# The transverse speed of sound, minimum optical phonon frequency and estimated Vickers hardness of crystals of space group I-4m2

The table covers 8 crystals of space group I-4m2. Its columns give the transverse speed of sound, minimum optical phonon frequency and estimated Vickers hardness. Every value comes from a calculation with PET-MAD-S 1.6+D3(BJ) in UPET.

| crystal | transverse speed of sound (km/s) | min. optical phonon at Γ (cm⁻¹) | estimated Vickers hardness (GPa) |
|---|---|---|---|
| In5SbAs4 | 2.032 | 39 | 3.5 |
| Ga3In2Sb5 | 2.077 | 38 | 3.7 |
| In3As2P | 2.181 | 51 | 3.9 |
| Ga3In2SbAs4 | 2.351 | 34 | 4.6 |
| GaIn2As2N | 2.501 | 60 | 5.6 |
| Ga3In2N5 | 3.540 | 88 | 12.5 |
| Al5As3P2 | 3.647 | 79 | 6.5 |
| Al2BAsP2 | 4.391 | 111 | 9.1 |

Where the minimum optical phonon frequency is higher, the estimated Vickers hardness is mostly higher too. In5SbAs4 and Ga3In2SbAs4 break the tendency. With 39 cm⁻¹, the minimum optical phonon frequency of In5SbAs4 is higher than the 34 cm⁻¹ of Ga3In2SbAs4. Its estimated Vickers hardness, 3.5 GPa, is lower than the 4.6 GPa of Ga3In2SbAs4. For Al2BAsP2, the minimum optical phonon frequency is 111 cm⁻¹. No other crystal here reaches that. At the other end stands Ga3In2SbAs4, with 34 cm⁻¹. The mean minimum optical phonon frequency is 37 cm⁻¹ for the 3 crystals that contain antimony. It is 78 cm⁻¹ for the remaining ones.

The calculations cover crystals that may not all be makeable. Some exist only on paper.